# Computed density of states near the Fermi level and formation energy for a set of crystals that contain molybdenum

For each of 6 crystals that contain molybdenum, the density of states near the Fermi level and formation energy were calculated using vdW-DF3-opt2 as implemented in Quantum ESPRESSO, and the results are collected in the following table.

| crystal | structure | DOS within 0.2 eV of the Fermi level (states/eV per atom) | formation energy (eV/atom) |
|---|---|---|---|
| MoB2 | I4_1/amd | 0.44 | −0.30 |
| ZrTa2MoSi2 | Fmm2 | 0.65 | −0.51 |
| Ta3Mo2 | R-3m | 0.72 | −0.16 |
| HfMoSi | Fmmm | 0.74 | −0.48 |
| ZrMoSi | Fmmm | 0.76 | −0.51 |
| Ti3Mo2 | R-3m | 1.29 | −0.12 |

A mean formation energy of −0.50 eV/atom is found for the 3 crystals that contain silicon, and a mean of −0.19 eV/atom for all others. Within this set, the formation energy shows no systematic dependence on the density of states near the Fermi level.